**Crystals that contain oxygen: volume per atom and density**

Below are 10 crystals that contain oxygen. The volume per atom and density in the table come from MACE-MPA-0 calculations run in MACE 0.3.16. The mean atomic mass is not a calculated result. It follows directly from the chemical formula.

```
crystal             structure  volume per atom (Å³)  density (g/cm³)  mean atomic mass (u)
K4Na4ICl3O2              Amm2                28.254              2.2                    37
La4P2O3                 P-6m2                21.774              5.6                    74
BaSrBi4O12               P2/m                17.713              6.5                    70
Pb4Bi2O9                P-3m1                17.105              9.0                    93
La2CrO6                 I-42m                16.220              4.8                    47
SmTiSO2                P4/mmm                14.842              5.9                    52
La2YGaO6                  R-3                13.908              6.4                    53
Ga3InCu4O8              P-3m1                12.236              6.0                    44
CaRuO3       cubic perovskite                12.189              5.2                    38
MgZnO2               I4_1/amd                 9.907              5.1                    30
```

There is a tendency for the mean atomic mass to be higher where the density is higher. Compare La2YGaO6 with La4P2O3: at 6.4 g/cm³ against 5.6 g/cm³, the density of La2YGaO6 is higher, while its mean atomic mass of 53 u is lower than the 74 u of La4P2O3. The heavier atoms of La4P2O3 would raise its density, but its volume per atom is 21.774 Å³ against 13.908 Å³ for La2YGaO6. Density is the ratio of the two quantities, and the volume difference outweighs the mass difference. The comparison of CaRuO3 with La2CrO6 likewise goes against the trend. The density of CaRuO3 is higher (5.2 g/cm³ vs. 4.8 g/cm³), yet the mean atomic mass of CaRuO3 is lower (38 u vs. 47 u). Density is mean atomic mass divided by volume per atom. For La2CrO6 the mean atomic mass is higher than for CaRuO3, but the volume per atom is 16.220 Å³ against 12.189 Å³, and that is enough to make La2CrO6 the less dense crystal.